This table covers 13 crystals of the Cu3Au type. For each of them it gives the lattice parameter a and Young's modulus. The values come from PBE calculations run in VASP.

| crystal | a (Å) | Young's modulus (GPa) |
|---|---|---|
| TaCo3 | 3.6340 | 348.7 |
| TiAg3 | 4.1639 | 47.7 |
| Ni3Rh | 3.6185 | 237.1 |
| FeNi3 | 3.5426 | 248.6 |
| TiAl3 | 3.9792 | 171.9 |
| YPb3 | 4.8990 | 27.4 |
| InFe3 | 3.8106 | 150.6 |
| Pd3Ru | 3.9032 | 223.8 |
| Ni3Sb | 3.7357 | 165.6 |
| Ni3Ir | 3.6149 | 278.3 |
| AgAu3 | 4.1482 | 66.2 |
| Co3Tc | 3.5668 | 344.2 |
| TiNi3 | 3.6086 | 240.0 |

- In most pairs of crystals, the one with the higher Young's modulus has the smaller lattice parameter a.
- TaCo3 and FeNi3 go against this tendency. TaCo3 has the higher Young's modulus, 348.7 GPa against 248.6 GPa. Yet its lattice parameter a is larger, 3.6340 Å against 3.5426 Å.
- A further counterexample is TiAl3 compared with InFe3. The Young's modulus of TiAl3 is 171.9 GPa. The Young's modulus of InFe3 is 150.6 GPa. Even so, the lattice parameter a of TiAl3 is larger: 3.9792 Å for TiAl3 against 3.8106 Å for InFe3.
- Split the table into the 5 crystals that contain nickel and the others. The mean lattice parameter a is 3.6241 Å in the first group. It is 4.0131 Å in the second.